This table covers 12 films that contain tantalum. Their work function and density of states near the Fermi level were obtained from calculations with PBEsol in Quantum ESPRESSO.

| crystal | crystal structure | film | work function (eV) | DOS within 0.2 eV of the Fermi level (states/eV per atom) |
|---|---|---|---|---|
| Ti3Ta(10-10) | – | 10 Å, Ta at the surface | 4.87 | 1.6 |
| Ta9Ga4Pb2(100) | – | 10 Å, Pb at the surface | 4.17 | 0.6 |
| TaMoCN(11-20) | P3m1 | 8.7 Å | 3.98 | 0.4 |
| HfTaSi(010) | Ima2 | 12.6 Å | 3.52 | 0.8 |
| TaWSi4(110) | – | 9 Å, Ta at the surface | 3.94 | 0.7 |
| TaW(010) | Cmme | 6.9 Å | 4.92 | 1.0 |
| TaVWSi6(110) | I4mm | 9.0 Å | 4.27 | 0.7 |
| Ta3CN2(010) | Amm2 | 9.1 Å | 4.48 | 0.5 |
| Ta3Mo2N5(10-10) | – | 8 Å, Mo at the surface | 4.39 | 0.6 |
| TaAlRu2(110) | Heusler | 8.7 Å | 4.67 | 0.6 |
| TiTa2Mo3(010) | – | 14 Å, Ti at the surface | 4.59 | 1.0 |
| TaNbW2O8(010) | Cmm2 | 7.0 Å | 5.02 | 0.5 |

Knowing the work function of one of these crystals gives little indication of its density of states near the Fermi level.